# Computed change in volume per atom and maximum atomic spin moment of point defects in crystals that contain oxygen

We calculate the change in volume per atom and maximum atomic spin moment of 11 point defects in crystals that contain oxygen with PBEsol in VASP and collect the values in the table below.

| crystal | crystal structure | defect | change in volume (%) | max. spin moment of an atom (μB) |
|---|---|---|---|---|
| HfSiO4 | F-43m | Al-doped, cell of 24 atoms | -4.263 | 0.12 |
| BPO4 | I-4 | 12.5% Zn | 3.777 | 0.13 |
| LiNbO3 | R-3 | Ge-doped, cell of 40 atoms | -1.157 | 0.18 |
| SiGeO4 | I-4 | Sb-doped, cell of 30 atoms | 2.196 | 0.23 |
| YTaO4 | P2/c | 6.25% P | 5.068 | 0.24 |
| WPbO4 | P2_13 | V-doped, cell of 24 atoms | -3.881 | 0.28 |
| LuYTa2O8 | C2 | 12.5% F | 0.997 | 0.40 |
| Ta3VO10 | Amm2 | 10% N | 3.948 | 0.46 |
| In6WO12 | R-3 | 8.33% N | 1.062 | 0.47 |
| NiO | R-3m | Au-doped, cell of 28 atoms | 3.221 | 1.27 |
| SrCaTi2O6 | Cmcm | 12.5% Fe | -1.184 | 1.65 |

The table reveals no clear link between the change in volume per atom and the maximum atomic spin moment. The maximum atomic spin moment peaks at 1.65 μB for SrCaTi2O6 with 12.5% Fe and bottoms out at 0.12 μB for Al-doped HfSiO4.